Tabulated lattice parameter a, band gap and density of crystals of space group P4/nmm that contain oxygen

For 10 crystals of space group P4/nmm that contain oxygen, the lattice parameter a, band gap and density were calculated with rVV10 in the unnamed code. The values are collected in the following table.

```json
[
  {"crystal": "CuO", "a (Å)": 3.871, "band gap (eV)": 0.00, "density (g/cm³)": 5.454},
  {"crystal": "CdO", "a (Å)": 4.250, "band gap (eV)": 0.00, "density (g/cm³)": 7.268},
  {"crystal": "ZnO", "a (Å)": 4.004, "band gap (eV)": 0.00, "density (g/cm³)": 4.901},
  {"crystal": "CuSnO2", "a (Å)": 3.861, "band gap (eV)": 0.00, "density (g/cm³)": 5.827},
  {"crystal": "AgPbBrO", "a (Å)": 4.028, "band gap (eV)": 0.00, "density (g/cm³)": 6.359},
  {"crystal": "ZnHgSn2O4", "a (Å)": 3.924, "band gap (eV)": 0.00, "density (g/cm³)": 7.125},
  {"crystal": "ZnCuSn2O4", "a (Å)": 3.888, "band gap (eV)": 0.00, "density (g/cm³)": 5.783},
  {"crystal": "ZnGeSn2O4", "a (Å)": 3.857, "band gap (eV)": 0.87, "density (g/cm³)": 5.593},
  {"crystal": "CdSnO2", "a (Å)": 4.092, "band gap (eV)": 1.05, "density (g/cm³)": 6.411},
  {"crystal": "GeO", "a (Å)": 3.654, "band gap (eV)": 1.18, "density (g/cm³)": 4.896}
]
```

A crystal with a higher density usually also has a larger lattice parameter a, with some exceptions. CuSnO2 and ZnO run against this tendency. CuSnO2 has the higher density of the two (5.827 g/cm³ and 4.901 g/cm³), while its lattice parameter a is smaller (3.861 Å and 4.004 Å). A further exception is ZnHgSn2O4 against AgPbBrO: its density is higher (7.125 g/cm³ against 6.359 g/cm³), yet its lattice parameter a is smaller (3.924 Å against 4.028 Å).